8 crystals of space group C2/m that contain sulfur listed. Their minimum direct gap and volume per atom were calculated with PBE, run in VASP 6.6.1. Not computed: mean atomic mass. It is fixed by the formula.

\begin{tabular}{lrrr}
\hline
crystal & minimum direct gap (eV) & mean atomic mass (u) & volume per atom (Å³) \\
\hline
ZnPb5Se2S4 & 1.2 & 115.63 & 27.50 \\
Pb6S5O & 0.4 & 118.29 & 25.37 \\
YTaPb2S6 & 0.8 & 87.66 & 24.65 \\
Na2LaLuS4 & 2.5 & 61.01 & 23.88 \\
TaPb2AsS6 & 0.6 & 86.26 & 23.09 \\
TiPt2SnS8 & 0.7 & 67.77 & 21.60 \\
Sc2S3 & 1.5 & 37.22 & 21.44 \\
Mg3Zn2Pb3S8 & 1.4 & 67.61 & 21.39 \\
\hline
\end{tabular}

Most crystals here follow one pattern. The higher the mean atomic mass, the smaller the minimum direct gap. A few break it. Compare ZnPb5Se2S4 and TaPb2AsS6. ZnPb5Se2S4 has the higher mean atomic mass, 115.63 u against 86.26 u. But its minimum direct gap is larger, 1.2 eV against 0.6 eV. Of these crystals, 5 contain lead. Their minimum direct gaps average 0.9 eV, against 1.6 eV for the others.

Measured volumes are usually slightly smaller than those from PBE. The PBE densities are therefore slightly too low.